# Values of surface energy and ionisation energy for films that contain chlorine

The following table covers 9 films that contain chlorine. It shows their calculated surface energy and ionisation energy, obtained with PBE in GPAW with local orbitals.

| crystal | crystal structure | film | surface energy (J/m²) | ionisation energy (eV) |
|---|---|---|---|---|
| CuCl(11-20) | wurtzite | 7.6 Å | 0.074 | 4.35 |
| InAuAsCl(100) | Pmn2_1 | 4.1 Å | 0.124 | 5.43 |
| CuAgCl2(11-20) | P3m1 | 7.9 Å | 0.125 | 5.27 |
| K2BrCl(110) | P4/mmm | 13.1 Å | 0.151 | 6.07 |
| Li3AgBrCl3(100) | I4mm | 5.2 Å | 0.180 | 6.10 |
| SrPbCl4(11-20) | R-3m | 10.0 Å | 0.251 | 6.78 |
| NaCl(110) | rock salt | 10.0 Å | 0.366 | 6.22 |
| Pb2ClOF(110) | Cmme | 10.6 Å | 0.460 | 5.47 |
| Y2Cl3(010) | C2/m | 3.8 Å | 0.579 | 2.91 |

Y2Cl3(010) has the highest surface energy in the table, 0.579 J/m². At the other end, CuCl(11-20) has the lowest surface energy, 0.074 J/m². Put the ionisation energy column next to the surface energy column and no pattern appears. In this set there is no clear link between them. InAuAsCl(100) and Pb2ClOF(110) have nearly the same ionisation energy, 5.43 eV and 5.47 eV. Their values of surface energy, however, differ clearly: 0.124 J/m² against 0.460 J/m².